In this section we compare 10 elemental crystals. With RPBE in the unnamed plane-wave code, we calculate their volume per atom and density, which the table lists.

\begin{tabular}{lrr}
\hline
crystal & volume per atom (Å³) & density (g/cm³) \\
\hline
Rb (I4/mmm) & 95.4 & 1.49 \\
Ca (P6\_3/mmc) & 44.6 & 1.49 \\
Ba (Pm-3n) & 70.2 & 3.25 \\
Ir (Pm-3n) & 15.3 & 20.84 \\
Hf (fcc) & 23.2 & 12.75 \\
Cs (Pm-3n) & 132.4 & 1.67 \\
Ag (C2/c) & 18.7 & 9.58 \\
Pb (P6\_3/mmc) & 33.2 & 10.36 \\
Ir (P6\_3/mmc) & 14.7 & 21.69 \\
Si (Pm-3m) & 16.4 & 2.84 \\
\hline
\end{tabular}

Crystals with a larger volume per atom tend to have a lower density. Pb does not follow this trend. Its volume per atom is larger than that of Si (33.2 Å³ against 16.4 Å³), but its density is higher (10.36 g/cm³ against 2.84 g/cm³).

The mean atomic mass explains the result. It is 207.20 u for Pb and 28.09 u for Si. Density is this mass divided by the volume per atom, so the heavier atoms of Pb make it the denser crystal even though its volume per atom is larger. Cs has the largest volume per atom in the table (132.4 Å³), and Ir (P6_3/mmc) has the smallest volume per atom (14.7 Å³).